Mean nearest-neighbour distances of crystals that contain barium

The table below lists the mean nearest-neighbour distances of 16 crystals that contain barium, calculated with optB88-vdW in SIESTA 5.4.2. The mean atomic mass in the table is not a calculated result. It follows directly from the formula.

```
crystal	structure	mean nearest-neighbour distance (Å)	mean atomic mass (u)
BaAgAs	P-6m2	2.9512	107
BaSrHf2O6	P4/mmm	2.2526	68
Ba2MgWO6	Fm-3m	2.1561	58
BaTi2PbO6	R3m	2.0485	54
BaNaZrTaO6	F-43m	2.1957	53
Ba2TeS	P4/mmm	3.3788	109
Ba3TaRhO7	I4mm	2.1810	67
BaTi2PbO6	P4/mmm	2.1552	54
Ba3Ti2SnO9	P4/mmm	2.1812	51
Ba3RhSbO7	I4mm	2.2205	62
BaTiO3	P4mm	2.1052	47
Ba3NbRhO7	I4mm	2.1875	60
Ba2ZrTiO6	Fm-3m	2.1923	51
BaI2	R-3m	3.4691	130
Ba3AgN	P6_3/mmc	2.9006	107
BaN2	C2/c	1.7292	55
```

Looking at the mean nearest-neighbour distance, BaN2 is at the low end of the table with 1.7292 Å and BaI2 at the high end with 3.4691 Å. Crystals with a larger mean nearest-neighbour distance mostly have a higher mean atomic mass as well. It does not hold for Ba3Ti2SnO9 and BaN2. Here the crystal with the larger mean nearest-neighbour distance, Ba3Ti2SnO9 (2.1812 Å against 1.7292 Å), is also the one whose mean atomic mass is lower (51 u against 55 u).